### The elastic constant C33, elastic constant C11, elastic constant C13 and lattice parameter a of crystals of space group P-4m2 that contain nickel

Below are 13 crystals of space group P-4m2 that contain nickel. For each, the elastic constant C33, elastic constant C11, elastic constant C13 and lattice parameter a were calculated. The calculations used PET-OMat-S in UPET 0.3.1.

<table>
<tr><th>crystal</th><th>C33 (GPa)</th><th>C11 (GPa)</th><th>C13 (GPa)</th><th>a (Å)</th></tr>
<tr><td>Mg2Co3Ni3C2</td><td>337.0</td><td>342</td><td>103.2</td><td>3.785</td></tr>
<tr><td>FeNi3PtIr3</td><td>294.7</td><td>309</td><td>151.9</td><td>3.753</td></tr>
<tr><td>VFeNi3Pt3</td><td>281.4</td><td>282</td><td>165.0</td><td>3.744</td></tr>
<tr><td>FeCoNi3Pt3</td><td>265.3</td><td>246</td><td>135.9</td><td>3.706</td></tr>
<tr><td>MnFeNi3Pt3</td><td>259.6</td><td>249</td><td>138.4</td><td>3.738</td></tr>
<tr><td>Ni3Pt3Sn2</td><td>252.6</td><td>237</td><td>142.8</td><td>3.898</td></tr>
<tr><td>Co4Ni3Cu</td><td>246.2</td><td>245</td><td>151.3</td><td>3.540</td></tr>
<tr><td>Fe2Co3Ni3</td><td>237.7</td><td>236</td><td>149.3</td><td>3.557</td></tr>
<tr><td>Hf2NiPtGe2</td><td>228.8</td><td>231</td><td>106.6</td><td>4.240</td></tr>
<tr><td>Ni3Pt3Pb2</td><td>218.6</td><td>203</td><td>125.9</td><td>3.973</td></tr>
<tr><td>MnFeNi3Cu3</td><td>198.7</td><td>196</td><td>129.5</td><td>3.600</td></tr>
<tr><td>Zn3Ni3AuPt</td><td>190.4</td><td>197</td><td>137.0</td><td>3.764</td></tr>
<tr><td>Ni2SbBr</td><td>148.4</td><td>73</td><td>50.5</td><td>3.430</td></tr>
</table>

Knowing the lattice parameter a of a crystal in this table says little about its elastic constant C33. The lattice parameter a is largest for Hf2NiPtGe2 and smallest for Ni2SbBr. The values are 4.240 Å and 3.430 Å.